Calculated elastic constant C13, density and elastic constant C12 for crystals that contain carbon

Here we turn to 13 crystals that contain carbon. Their elastic constant C13, density and elastic constant C12, as calculated with SevenNet-0 in SevenNet 0.13.0, are listed in the table that follows.

```json
[
  {"crystal": "Hf2MoCN2", "structure": "P-3m1", "C13 (GPa)": 275.4, "density (g/cm³)": 11.96, "C12 (GPa)": 215},
  {"crystal": "HfNb2CN2", "structure": "P3m1", "C13 (GPa)": 268.7, "density (g/cm³)": 9.78, "C12 (GPa)": 232},
  {"crystal": "TaC", "structure": "P-62m", "C13 (GPa)": 238.9, "density (g/cm³)": 13.20, "C12 (GPa)": 274},
  {"crystal": "Ti2VCN2", "structure": "P-3m1", "C13 (GPa)": 232.7, "density (g/cm³)": 5.36, "C12 (GPa)": 192},
  {"crystal": "TiRuCN", "structure": "R3m", "C13 (GPa)": 208.2, "density (g/cm³)": 7.01, "C12 (GPa)": 343},
  {"crystal": "ErVC2", "structure": "R-3m", "C13 (GPa)": 145.0, "density (g/cm³)": 8.53, "C12 (GPa)": 117},
  {"crystal": "Hf2CN4", "structure": "P-3m1", "C13 (GPa)": 120.2, "density (g/cm³)": 8.22, "C12 (GPa)": 118},
  {"crystal": "Si7SnC8", "structure": "P3m1", "C13 (GPa)": 105.8, "density (g/cm³)": 3.81, "C12 (GPa)": 121},
  {"crystal": "Si4GeSnC4", "structure": "P3m1", "C13 (GPa)": 101.1, "density (g/cm³)": 4.35, "C12 (GPa)": 94},
  {"crystal": "Hf2GaC", "structure": "P6_3/mmc", "C13 (GPa)": 96.0, "density (g/cm³)": 10.91, "C12 (GPa)": 78},
  {"crystal": "Si3GeSnC3", "structure": "R3m", "C13 (GPa)": 82.7, "density (g/cm³)": 4.59, "C12 (GPa)": 88},
  {"crystal": "Si5Ge2PbC4", "structure": "P3m1", "C13 (GPa)": 53.5, "density (g/cm³)": 4.94, "C12 (GPa)": 51},
  {"crystal": "Li2GaBC2", "structure": "P-6m2", "C13 (GPa)": 16.4, "density (g/cm³)": 3.38, "C12 (GPa)": 246}
]
```

The density is highest for TaC, where it reaches 13.20 g/cm³, and lowest for Li2GaBC2, where it comes to 3.38 g/cm³. In most cases, a crystal with a higher elastic constant C13 also has a higher density, though this should be read as a tendency rather than a strict rule.

Looking closely, Ti2VCN2 and Hf2GaC do not fit the pattern. The elastic constant C13 is 232.7 GPa for Ti2VCN2 and 96.0 GPa for Hf2GaC, while the density is 5.36 g/cm³ for Ti2VCN2 and 10.91 g/cm³ for Hf2GaC, so the density of Ti2VCN2 is lower. The 4 crystals that contain silicon have a mean density of 4.42 g/cm³, while the remaining ones average 8.71 g/cm³.